## Calculated volume per atom and density of crystals of space group C222

Listed below are 16 crystals of space group C222 with their volume per atom and density. The values were calculated in VASP at the PBEsol level. The column of mean atomic mass was derived from the formulas alone.

| crystal | mean atomic mass (u) | volume per atom (Å³) | density (g/cm³) |
|---|---|---|---|
| Pd2SiGe | 78.39 | 15.10 | 8.6 |
| Ca2Au3PdSi4 | 88.98 | 18.14 | 8.1 |
| AlGaIn4Bi4P2 | 121.15 | 31.37 | 6.4 |
| TaNb2VO8 | 45.47 | 12.03 | 6.3 |
| GaAlSb2 | 85.06 | 22.79 | 6.2 |
| HfTi2GeO8 | 39.57 | 11.77 | 5.6 |
| In3As2P | 87.55 | 27.29 | 5.3 |
| Zr3MoO8 | 41.47 | 13.80 | 5.0 |
| Al8CoCu3 | 38.79 | 14.16 | 4.5 |
| Al2GaN3 | 27.62 | 10.77 | 4.3 |
| Sn2CO6 | 38.38 | 16.39 | 3.9 |
| Mg5Ga2In | 46.97 | 20.51 | 3.8 |
| Ge2CO6 | 28.14 | 13.09 | 3.6 |
| Si8SnC3 | 31.62 | 15.45 | 3.4 |
| Si4GeSnO12 | 27.54 | 15.43 | 3.0 |
| Si2CO6 | 18.24 | 11.65 | 2.6 |

Of the crystals in the table, AlGaIn4Bi4P2 had the largest volume per atom, at 31.37 Å³, and Al2GaN3 the smallest, at 10.77 Å³. Crystals with a larger volume per atom mostly had a higher mean atomic mass as well. One counterexample was Si4GeSnO12, whose volume per atom of 15.43 Å³ was larger than that of HfTi2GeO8, at 11.77 Å³. Its mean atomic mass, 27.54 u, was nevertheless lower than the 39.57 u found for HfTi2GeO8. Another exception concerned Si8SnC3 and TaNb2VO8. Although Si8SnC3 had the larger volume per atom, at 15.45 Å³ against 12.03 Å³, its mean atomic mass was lower, at 31.62 u against 45.47 u for TaNb2VO8. The series Si2CO6 11.65 Å³, Ge2CO6 13.09 Å³, Sn2CO6 16.39 Å³ differed in one element only, taken from successive rows of one group. Each step down gave a higher volume per atom. Splitting the table into the 3 crystals that contain indium and the rest gave mean volumes per atom of 26.39 Å³ and 14.66 Å³. Not all of the crystals here are known to be makeable. Calculations of this kind did not decide this, and some exist only on paper.